# Calculated Debye temperature, formation energy and Young's modulus for crystals that contain oxygen

The Debye temperature, formation energy and Young's modulus given here for 10 crystals that contain oxygen were obtained by calculation, using SevenNet-l3i5 as implemented in SevenNet.

| crystal | structure | elastic Debye temperature (K) | formation energy (eV/atom) | Young's modulus (GPa) |
|---|---|---|---|---|
| Cu3AuO2 | R-3m | 82.70 | −0.3246 | 8.4 |
| K3S2O | P3 | 208.01 | −1.0297 | 19.2 |
| Tl3As5O9 | P31m | 83.66 | −1.1095 | 6.2 |
| AlIn3O6 | Cm | 316.44 | −1.8000 | 81.5 |
| AlGa3Pb2O8 | P1 | 302.27 | −1.8754 | 78.4 |
| Sc2AsPO8 | I-4m2 | 617.11 | −2.5570 | 178.0 |
| Ba2ZrNbO6 | Fm-3m | 462.80 | −2.9806 | 188.4 |
| La3Al2GaO9 | P-3m1 | 588.66 | −3.0786 | 269.1 |
| LuScTi2O7 | C2/m | 429.44 | −3.3455 | 119.3 |
| ZrHf3O8 | C2/c | 317.28 | −3.4512 | 114.5 |

Of all crystals in the table, Cu3AuO2 has the highest formation energy (−0.3246 eV/atom) and ZrHf3O8 the lowest (−3.4512 eV/atom). As a general tendency, the formation energy is lower where the Young's modulus is higher. Ba2ZrNbO6 and ZrHf3O8 go against this tendency. The Young's modulus of Ba2ZrNbO6 (188.4 GPa) is higher than that of ZrHf3O8 (114.5 GPa), yet its formation energy (−2.9806 eV/atom) is higher than the formation energy of ZrHf3O8 (−3.4512 eV/atom).